# Films that contain nitrogen, surface energy and mean nearest-neighbour distance

The table holds 12 films that contain nitrogen with their surface energy and mean nearest-neighbour distance, all calculated with PET-OMat-S using UPET.

```
crystal,crystal structure,film,surface energy (J/m²),mean nearest-neighbour distance (Å)
Li3N(10-10),P6/mmm,9.4 Å,0.50,2.02
HfWN2O2(010),Pc,5.0 Å,0.51,1.93
AlIn2P2N(11-20),P3m1,5.8 Å,0.72,2.25
GeSnN2(010),Ima2,7.7 Å,0.94,1.93
Ta2Nb3CN4(110),I4/mmm,8.8 Å,1.06,2.15
Zr3Hf2N5(010),Immm,4.5 Å,1.21,2.20
Zr2HfN3(001),I4/mmm,20.4 Å,1.29,2.25
ZrN(10-10),NiAs type,8.2 Å,1.52,2.26
TaNO(001),P2_1/c,7.7 Å,1.68,1.96
Y2GaInN4(11-20),R-3m,5.0 Å,1.72,2.15
BN(10-10),wurtzite,19.9 Å,2.07,1.54
Ti3N2(0001),R-3c,9.5 Å,2.61,2.02
```

In these crystals the surface energy and the mean nearest-neighbour distance look unrelated. The surface energy runs from 0.50 J/m² for Li3N(10-10) up to 2.61 J/m² for Ti3N2(0001).